The following table gives ionisation energy, electron affinity and minimum direct gap for each of 10 films with (100) faces, as calculated at the MS2 level in VASP. These calculations start from structures that had previously been relaxed with PBEsol.

```
crystal          crystal structure                   film  ionisation energy (eV)  electron affinity (eV)  minimum direct gap (eV)
Zr3S2O4(100)                     –  8 Å, S at the surface                     6.8                    5.11                      2.1
TeSe(100)                       C2                 16.7 Å                     5.2                    4.93                      0.6
TaNO(100)                     C2/m                 18.6 Å                     6.9                    4.59                      2.4
Bi2Se3(100)                   Pnma                 11.7 Å                     5.4                    4.25                      1.2
GePbSeS(100)                Pmn2_1                  8.0 Å                     4.8                    3.71                      1.1
ZrO2(100)                        –  8 Å, O at the surface                     7.4                    3.53                      3.9
KLiZnS2(100)                 I-4m2                  5.9 Å                     4.6                    2.93                      1.7
Sr2Ca2SiGe(100)             Pmn2_1                  9.8 Å                     2.9                    2.52                      0.4
HfO2(100)                 P4_2/nmc                  5.3 Å                     4.8                    2.00                      2.8
K2HgO2(100)                 I4/mmm                  7.8 Å                     2.9                    1.29                      1.6
```

At the upper end of the electron affinity column stands Zr3S2O4(100) with 5.11 eV. At the lower end stands K2HgO2(100) with 1.29 eV. There is a general tendency for the electron affinity to be larger in crystals whose ionisation energy is higher. Against this trend, ZrO2(100) has a higher ionisation energy than TeSe(100) (7.4 eV versus 5.2 eV), and still the electron affinity of ZrO2(100) is smaller: 3.53 eV against 4.93 eV. The mean electron affinity is 3.14 eV for the crystals outside the group of 3 that contain selenium, and 4.30 eV within that group.